**Films with (110) faces that contain copper: calculated surface energy and mean nearest-neighbour distance**

This table gives surface energy and mean nearest-neighbour distance for 8 films with (110) faces that contain copper. The values are not measured. They were calculated with MACE-MPA-0, using MACE.

```
crystal       crystal structure    film  surface energy (J/m²)  mean nearest-neighbour distance (Å)
Al2CuRu(110)               Cmme   4.3 Å                   1.56                                 2.52
Cu(110)                     fcc   7.5 Å                   1.51                                 2.49
Al2Cu(110)         antifluorite  12.2 Å                   1.13                                 2.49
Ga2Cu(110)         antifluorite  10.2 Å                   0.75                                 2.54
AlCuS2(110)               I-42d   7.5 Å                   0.51                                 2.24
CuSn4(110)                 Ccce  11.1 Å                   0.36                                 2.71
GaCuTe2(110)              I-42d   6.4 Å                   0.27                                 2.58
CuBr(110)           zinc blende  10.1 Å                   0.05                                 2.42
```

The surface energy does not follow the mean nearest-neighbour distance in any clear way for these crystals. Of all crystals in the table, CuSn4(110) has the largest mean nearest-neighbour distance and AlCuS2(110) the smallest.